The following table holds the density and volume per atom of 11 crystals that contain lead. The values come from calculations in VASP with SG4. Unlike the other columns, the mean atomic mass comes directly from the formula.

```
crystal                    mean atomic mass (u)  density (g/cm³)  volume per atom (Å³)
Hg3PbTe4 (P-43m)                            165             7.30                  37.5
BaPb2 (CdI2 type)                           184             8.44                  36.2
PbTe (rock salt)                            167             8.40                  33.1
SnPb3Te4 (Pm-3m)                            156             8.00                  32.5
SnPbTe2 (P4/mmm)                            145             7.58                  31.8
Sn3PbTe4 (Pm-3m)                            134             7.15                  31.2
CdPbAs2 (I-42d)                             117             6.63                  29.4
CdPbAsP (P-4)                               106             6.35                  27.8
CdPbAsP (I2_12_12_1)                        106             6.35                  27.8
CdPbP2 (I-42d)                               95             6.00                  26.4
BaPbO3 (cubic perovskite)                    79             8.28                  15.7
```

In most cases, a higher mean atomic mass goes with a larger volume per atom. BaPb2 and Hg3PbTe4 depart from this tendency. The mean atomic mass of BaPb2 is higher (184 u against 165 u), but its volume per atom is smaller (36.2 Å³ against 37.5 Å³).